## A computational survey of substitution energy and gap between filled and empty levels in point defects in crystals that contain oxygen

The table below summarises the substitution energy and gap between filled and empty levels of 8 point defects in crystals that contain oxygen. All values were obtained from HSE06 calculations performed in the unnamed code.

| crystal | crystal structure | defect | substitution energy (eV) | gap between filled and empty levels (eV) |
|---|---|---|---|---|
| Y2Si2O7 | P2_1/m | S-doped, cell of 44 atoms | 3.8 | 6.32 |
| MgMoO4 | C2/m | Se-doped, cell of 48 atoms | 5.0 | 4.19 |
| LiNbO3 | R3c | Au-doped, cell of 40 atoms | 5.8 | 3.65 |
| WO3 | P4/ncc | Te-doped, cell of 32 atoms | 6.1 | 2.19 |
| TiO2 | I4_1/amd | Cu-doped, cell of 54 atoms | 11.4 | 1.35 |
| Si2N2O | Cmc2_1 | Cd-doped, cell of 40 atoms | 9.6 | 1.12 |
| PbTiO3 | P4mm | As-doped, cell of 30 atoms | 6.1 | 0.00 |
| SrTiO3 | I4/mcm | Ag-doped, cell of 40 atoms | 12.9 | 0.00 |

Averaged over the 3 crystals that contain titanium, the gap between filled and empty levels is 0.45 eV. For the other crystals the mean is 3.49 eV. In broad terms, the substitution energy tends to be lower where the gap between filled and empty levels is larger. One exception is Cu-doped TiO2 relative to As-doped PbTiO3. The gap between filled and empty levels is 1.35 eV for Cu-doped TiO2 and 0.00 eV for As-doped PbTiO3, but the substitution energy of Cu-doped TiO2, 11.4 eV, is higher than the 6.1 eV of As-doped PbTiO3.

Energies are quoted for neutral defects, with the pure elements serving as the reference for exchanged atoms.